Computed minimum direct gaps of selected crystals of two elements

Listed are 9 crystals of two elements with their minimum direct gaps, as calculated by PBEsol in ABINIT 10.8.3. Prior to these calculations, the structures had been relaxed with PBE. Mean atomic masses are given for reference and were obtained from the formulae, not from the calculations.

```
crystal  structure  minimum direct gap (eV)  mean atomic mass (u)
HgCl2        I-42d                      2.1                    90
SnO2        P3_121                      1.9                    50
SnO2        P3_221                      1.8                    50
SnO2      P4_2/nmc                      0.7                    50
TiO2      P4_2/nmc                      2.5                    27
MgO          Pm-3n                      2.8                    20
SiO2        rutile                      5.0                    20
CaH2          Pnma                      3.6                    14
B6P           R-3m                      2.4                    14
```

For SiO2, a minimum direct gap of 5.0 eV is obtained, the largest in the table. The smallest, 0.7 eV, is obtained for SnO2 (P4_2/nmc). Crystals with a larger minimum direct gap tend to have a lower mean atomic mass, though not without exceptions. The tendency does not hold for HgCl2 compared with SnO2 (P3_221). With minimum direct gap values of 2.1 eV and 1.8 eV, their mean atomic masses are 90 u and 50 u, so the mean atomic mass of HgCl2 is higher.